**Films with (10-10) faces: surface energy and ionisation energy**

The surface energy and ionisation energy listed here for 10 films with (10-10) faces are calculated values (PBE, GPAW).

```
crystal            crystal structure    film  surface energy (J/m²)  ionisation energy (eV)
KAlMo2O8(10-10)                P-3m1   9.7 Å                   1.90                   6.332
Hf3As2S3(10-10)                P-62m   6.2 Å                   1.52                   3.615
NbGaC2(10-10)                 P6_3mc  14.9 Å                   1.64                   3.472
HgS(10-10)                  wurtzite  11.0 Å                   0.16                   5.602
HgTe(10-10)                   P3_221   6.8 Å                   0.17                   4.818
ZnSe(10-10)                 wurtzite  14.0 Å                   0.28                   5.684
CdS(10-10)                  wurtzite  14.5 Å                   0.33                   5.957
Li3Bi(10-10)                P6_3/mmc   8.3 Å                   0.86                   3.570
AlIn5N6(10-10)                  P31m  15.8 Å                   1.31                   5.316
K2Si2Pb2O7(10-10)                P-3   5.0 Å                   0.45                   4.765
```

The surface energy is highest for KAlMo2O8(10-10) (1.90 J/m²) and lowest for HgS(10-10) (0.16 J/m²). No pattern connecting surface energy and ionisation energy emerges from this table.